# Calculated Poisson's ratio, volume per atom and minimum optical phonon frequency for crystals of space group P4/mmm

I used LAMMPS 22 Jul 2025 with MEAM to calculate the Poisson's ratio, volume per atom and minimum optical phonon frequency of the 10 crystals of space group P4/mmm in this table.

```
crystal,Poisson's ratio,volume per atom (Å³),min. optical phonon at Γ (cm⁻¹)
MnFeCo2,0.367,11.48,196.9
MnCo7,0.359,11.12,73.4
Fe3Co2Ni,0.353,11.61,149.2
Fe9Co5Ni2,0.351,11.60,68.7
NiCu,0.311,11.35,186.0
MnFe6Co,0.303,11.73,105.3
CoNi,0.298,11.01,230.7
MnFe3Ni12,0.292,11.24,79.9
FeCoNi6,0.292,11.11,145.5
Al5CoNi4,0.287,11.90,96.4
```

I get the largest volume per atom for Al5CoNi4, at 11.90 Å³, and the smallest volume per atom for CoNi, at 11.01 Å³. I see no clear relation between minimum optical phonon frequency and volume per atom in this table.